What follows is a table of 11 crystals that contain platinum, each given with its elastic constant C44, Poisson's ratio and shear modulus. None of these figures was measured: they come from calculations with PET-MAD-S 1.6+D3(BJ), carried out in UPET.

```
crystal,structure,C44 (GPa),Poisson's ratio,shear modulus (GPa)
Rb4TiPtBr12,P-3m1,2.3,0.3149,6.53
Rb4TiPtCl12,P-3m1,3.4,0.3010,7.99
Rb4TiPtH12,P-3m1,14.7,0.1781,14.54
PtSn3S8,P-3m1,13.2,0.2461,26.05
PdPt3S8,R-3m,13.4,0.3003,27.26
Pt3SnS8,P-3m1,20.0,0.2296,32.28
ZrPtGe,half-Heusler,67.5,0.3371,54.80
HfPtGe,half-Heusler,73.1,0.3469,55.69
Ti2PdPtSiGe,P-4m2,80.7,0.3213,64.44
Ti2Pt2SiGe,P-4m2,85.6,0.3222,69.57
HfPtSi,half-Heusler,81.0,0.3267,69.65
```

Read row by row, the table suggests that the elastic constant C44 mostly follows the shear modulus upward. The trend fails for PtSn3S8 against Rb4TiPtH12: PtSn3S8 leads in shear modulus (26.05 GPa against 14.54 GPa), but its elastic constant C44 is lower (13.2 GPa against 14.7 GPa). The highest elastic constant C44 in the table belongs to Ti2Pt2SiGe (85.6 GPa), the lowest to Rb4TiPtBr12 (2.3 GPa).